Point defects in crystals that contain carbon: distance to the site's neighbours and change in volume per atom

We run PET-OMAD-S+D3(BJ) calculations in UPET 0.3.1 on 11 point defects in crystals that contain carbon and collect their distance to the site's neighbours and change in volume per atom in the table below.

| crystal | crystal structure | defect | mean distance to neighbours (Å) | change in volume (%) |
|---|---|---|---|---|
| GeC | P3m1 | B-doped, cell of 30 atoms | 1.7319 | -2.95 |
| SiSnC2 | P3m1 | 12.5% B | 1.8368 | -1.58 |
| Ti4GeC3 | P-43m | As-doped, cell of 32 atoms | 2.3805 | -0.06 |
| Si7Ge2C3 | Cm | As-doped, cell of 36 atoms | 2.3474 | 0.16 |
| Ta2NbVC2 | P3m1 | 16.7% Ti | 2.1028 | 0.58 |
| Si7Ge6C | R3 | Al-doped, cell of 28 atoms | 2.4072 | 0.63 |
| Mg2C | antifluorite | Ag-doped, cell of 24 atoms | 2.4388 | 0.77 |
| SiC | R3m | 4.17% B | 1.9203 | 0.88 |
| Si5SnC6 | R3 | B-doped, cell of 24 atoms | 1.9945 | 1.75 |
| GeSiC2 | P-6m2 | As-doped, cell of 36 atoms | 2.2398 | 1.97 |
| TiSiC2 | P6_3mc | 12.5% Sb | 2.0870 | 2.57 |

In this table, distance to the site's neighbours and change in volume per atom don't track each other in any clear way. If we scan the distance to the site's neighbours column, Ag-doped Mg2C comes out on top and B-doped GeC ends up at the bottom.